# Change in volume per atom and distance to the site's neighbours for a set of point defects in crystals that contain iodine

For 16 point defects in crystals that contain iodine, the change in volume per atom and distance to the site's neighbours were calculated with PBEsol, using VASP 6.6.1, and are given below.

\begin{tabular}{lrrrr}
\hline
crystal & crystal structure & defect & change in volume (\%) & mean distance to neighbours (Å) \\
\hline
KI & rock salt & Ag-doped, cell of 32 atoms & -1.263 & 3.324 \\
NaCa2TlI6 & Amm2 & Te-doped, cell of 30 atoms & -0.387 & 3.182 \\
NaI & rock salt & Ag-doped, cell of 32 atoms & -1.321 & 3.066 \\
Ca3PI3 & I4\_132 & Se-doped, cell of 28 atoms & -1.081 & 2.873 \\
AgI & wurtzite & 12.5\% Zn & 1.046 & 2.835 \\
CuI & R3m & 6.25\% Zn & 2.174 & 2.797 \\
Hg2AsI & R3m & 25\% Se & 1.040 & 2.708 \\
NaScI2N2 & P4/mbm & 25\% S & -5.902 & 2.616 \\
SrCdPI & Pmm2 & In-doped, cell of 32 atoms & 0.518 & 2.543 \\
LiCu3I4 & P-43m & Te-doped, cell of 32 atoms & -0.286 & 2.515 \\
LiIO3 & P6\_3 & Pb-doped, cell of 30 atoms & 11.722 & 2.446 \\
CrH12IN4Cl2 & C2/m & Br-doped, cell of 40 atoms & 0.868 & 2.366 \\
CaH12I2O6 & P321 & S-doped, cell of 42 atoms & -4.285 & 2.347 \\
Cu4ICl3 & R3m & Se-doped, −1\% biaxial strain in the (111) plane, cell of 32 atoms & -0.979 & 2.282 \\
Nb3C2I & P-3m1 & 8.33\% W & -0.514 & 2.088 \\
K3Mo2IO7 & P6\_3/mmc & V-doped, cell of 26 atoms & -1.372 & 1.722 \\
\hline
\end{tabular}

The largest distance to the site's neighbours in the table, 3.324 Å, was found for Ag-doped KI. The smallest, 1.722 Å, was found for V-doped K3Mo2IO7. Within this table, no clear connection was found between the change in volume per atom of a crystal and its distance to the site's neighbours. Splitting the table into the 3 crystals that contain oxygen and the rest gave mean distances to the site's neighbours of 2.172 Å and 2.707 Å.